**Crystals of two elements and their calculated elastic constant C13, volume per atom and formation energy**

Calculated values of elastic constant C13, volume per atom and formation energy are given below for 7 crystals of two elements. All were obtained with SevenNet-0 using SevenNet.

| crystal | structure | C13 (GPa) | volume per atom (Å³) | formation energy (eV/atom) |
|---|---|---|---|---|
| CdFe | P6/mmm | 7 | 18.7 | 0.3717 |
| NiRu5 | P-6m2 | 260 | 13.3 | 0.0692 |
| Al4Cd | R-3m | 45 | 17.9 | 0.0508 |
| Pb2Bi | P6/mmm | 30 | 32.0 | 0.0414 |
| ZnAl3 | P6_3/mmc | 53 | 16.3 | 0.0194 |
| Pd2Si | P6_3/mmc | 139 | 14.4 | -0.5708 |
| HfO2 | P4_2/nmc | 49 | 11.3 | -3.5343 |

Where the elastic constant C13 is higher, the volume per atom is, as a rule, smaller. This tendency is not followed by Pd2Si and HfO2. Although Pd2Si has the higher elastic constant C13 (139 GPa against 49 GPa), its volume per atom is larger (14.4 Å³ against 11.3 Å³).